Calculated work function and net spin moment per atom for films with (001) faces

Here are work function and net spin moment per atom for 9 films with (001) faces. None of these are measured. They were calculated with PBE in GPAW 26.7.0 with local orbitals.

```json
[
  {"crystal": "Fe2CuAuBi2(001)", "crystal structure": "–", "film": "8 Å, Bi at the surface", "work function (eV)": 3.853, "net moment per atom (μB)": 0.908},
  {"crystal": "GaMo4S8(001)", "crystal structure": "F-43m", "film": "14.7 Å", "work function (eV)": 5.157, "net moment per atom (μB)": 0.055},
  {"crystal": "Fe2CuAuSb2(001)", "crystal structure": "–", "film": "8 Å, Sb at the surface", "work function (eV)": 4.074, "net moment per atom (μB)": 0.979},
  {"crystal": "Co2Ir(001)", "crystal structure": "C2/c", "film": "4.2 Å", "work function (eV)": 5.029, "net moment per atom (μB)": 1.423},
  {"crystal": "Mn2As(001)", "crystal structure": "P4/nmm", "film": "19.0 Å", "work function (eV)": 3.583, "net moment per atom (μB)": 1.724},
  {"crystal": "CoCu2(001)", "crystal structure": "I4/mmm", "film": "11.2 Å", "work function (eV)": 4.185, "net moment per atom (μB)": 0.551},
  {"crystal": "Fe2CuAuP2(001)", "crystal structure": "–", "film": "8 Å, P at the surface", "work function (eV)": 4.133, "net moment per atom (μB)": 1.138},
  {"crystal": "MnSi(001)", "crystal structure": "P2_13", "film": "6.8 Å", "work function (eV)": 4.247, "net moment per atom (μB)": 0.870},
  {"crystal": "Fe(001)", "crystal structure": "bcc", "film": "5.7 Å", "work function (eV)": 3.396, "net moment per atom (μB)": 2.723}
]
```

The largest net spin moment per atom in the table belongs to Fe(001). The smallest belongs to GaMo4S8(001). Compare net spin moment per atom and work function. In most cases, the crystal with the larger net spin moment per atom has the smaller work function. Co2Ir(001) and Fe2CuAuBi2(001) are one exception. The net spin moment per atom of Co2Ir(001) is larger (1.423 μB against 0.908 μB). But its work function is larger (5.029 eV against 3.853 eV).